## Crystals of space group R-3m that contain silicon: calculated mean nearest-neighbour distance, lattice parameter c and density

This entry collects mean nearest-neighbour distance, lattice parameter c and density for 6 crystals of space group R-3m that contain silicon. The values come from vdW-DF-cx calculations carried out in SIESTA 5.4.2.

```
crystal	mean nearest-neighbour distance (Å)	c (Å)	density (g/cm³)
Nb2NiIrSi2	2.476	22.5636	8.30
Nb2NiRuSi2	2.476	21.7587	6.84
Nb2CoNiSi2	2.396	22.0972	6.54
NiRuSi4	2.368	19.5921	5.29
CoRuSi4	2.323	20.5411	5.42
CoNiSi4	2.310	18.6477	4.91
```

Where the density is higher, the lattice parameter c is usually larger too, although the relation is not strict. Compare Nb2NiRuSi2 and Nb2CoNiSi2: the density is higher for Nb2NiRuSi2 (6.84 g/cm³ as opposed to 6.54 g/cm³), yet the lattice parameter c of Nb2NiRuSi2 is smaller, at 21.7587 Å against 22.0972 Å. The density ranges from 4.91 g/cm³ for CoNiSi4 to 8.30 g/cm³ for Nb2NiIrSi2. Crystals that contain niobium, of which there are 3, have a mean density of 7.23 g/cm³. The rest average 5.21 g/cm³.